Here we look at 10 crystals that contain gold. For each one, the table gives the mean nearest-neighbour distance, Fermi velocity and density of states near the Fermi level, calculated with PBE using CP2K.

| crystal | mean nearest-neighbour distance (Å) | mean Fermi velocity (×10⁵ m/s) | DOS within 0.2 eV of the Fermi level (states/eV per atom) |
|---|---|---|---|
| Ca2AuGe (Amm2) | 2.9806 | 3.892 | 0.627 |
| AuPt (R-3m) | 2.8512 | 6.068 | 0.625 |
| TiAu (CsCl type) | 2.8342 | 2.778 | 1.174 |
| AuPt (CsCl type) | 2.7941 | 4.283 | 0.762 |
| Cu2AgAu (Pmm2) | 2.7380 | 9.231 | 0.296 |
| LiGaAuPt (F-43m) | 2.7281 | 9.805 | 0.339 |
| Li2GaAu (F-43m) | 2.7014 | 10.379 | 0.298 |
| CuAu2Sn (P-6m2) | 2.7013 | 9.096 | 0.356 |
| Ga2Au (antifluorite) | 2.6860 | 11.178 | 0.326 |
| InAuSe2 (P3m1) | 2.6233 | 3.090 | 0.203 |

Comparing any two crystals in the table, the one with the larger mean nearest-neighbour distance will usually have the higher density of states near the Fermi level too. This is a general pattern rather than a rule without exceptions. We can see an exception when we compare Cu2AgAu with CuAu2Sn. Cu2AgAu has the larger mean nearest-neighbour distance (2.7380 Å against 2.7013 Å), and yet its density of states near the Fermi level of 0.296 states/eV per atom is lower than the 0.356 states/eV per atom of CuAu2Sn. The crystal with the largest mean nearest-neighbour distance is Ca2AuGe (2.9806 Å), and the one with the smallest mean nearest-neighbour distance is InAuSe2 (2.6233 Å).